## Computed maximum atomic spin moments for crystals that contain cobalt

For 10 crystals that contain cobalt, the maximum atomic spin moments were calculated with r2SCAN using VASP, and the results are collected in the table below. The crystal structures used in these calculations had previously been relaxed with PBE+U. The mean atomic mass requires no calculation. It is obtained from the formula of each crystal.

\begin{tabular}{lrr}
\hline
crystal & mean atomic mass (u) & max. spin moment of an atom (μB) \\
\hline
Cd3Co3B4O12 (R3) & 34 & 2.67 \\
ZnCo11O16 (P-4m2) & 35 & 2.57 \\
LiCoSbO4 (Imma) & 36 & 2.67 \\
InCo8O13 (R-3) & 36 & 2.69 \\
Li3Co4BiO8 (C2/m) & 37 & 2.61 \\
CsCoSiO4 (Pna2\_1) & 41 & 3.01 \\
Ca2LuCoO5 (Ima2) & 44 & 2.81 \\
Rb3Ta3Co2O12 (P-62m) & 55 & 2.81 \\
La3CoO6 (Cmc2\_1) & 57 & 2.91 \\
Tl3CoF6 (I4/mmm) & 79 & 3.21 \\
\hline
\end{tabular}

A tendency can be observed for the mean atomic mass to be higher in crystals whose maximum atomic spin moment is larger, though not without exceptions. Compared with Rb3Ta3Co2O12, CsCoSiO4 has the larger maximum atomic spin moment (3.01 μB against 2.81 μB) and nevertheless the lower mean atomic mass (41 u against 55 u), contrary to the tendency. The maximum atomic spin moment ranges from 2.57 μB for ZnCo11O16 to 3.21 μB for Tl3CoF6.